For 9 crystals that contain phosphorus we calculated the band gaps with HSE06, using VASP. The results are collected in the table below. The structures used here were first relaxed with PBEsol. The tabulated values were then calculated on those fixed structures. Unlike the other columns, the mean atomic mass needs no calculation, since the formula alone determines it.

```
crystal             band gap (eV)  mean atomic mass (u)
Al2B3As2P3 (Imm2)             0.9                  32.9
Ga2In4SbAs2P3 (Cm)            0.6                  80.3
Al4AsP3 (P-43m)               2.0                  34.5
Ga2In4As3P3 (Cm)              1.2                  76.4
Li2BiPO6 (R3)                 2.9                  35.0
Hg3P2 (Pn-3m)                 0.0                 132.7
B3SbP2 (Imm2)                 1.2                  36.0
AlTlAsP (Pmm2)                0.8                  84.3
Al3SbP2 (Imm2)                1.3                  44.1
```

- In most rows, a larger band gap is paired with a lower mean atomic mass. Treat this as a tendency, not a rule.
- A counterexample: Al3SbP2 (band gap 1.3 eV, mean atomic mass 44.1 u) and Al2B3As2P3 (band gap 0.9 eV, mean atomic mass 32.9 u). The band gap of Al3SbP2 is larger, yet its mean atomic mass is higher.
- The largest band gap in the table belongs to Li2BiPO6, and the smallest band gap belongs to Hg3P2.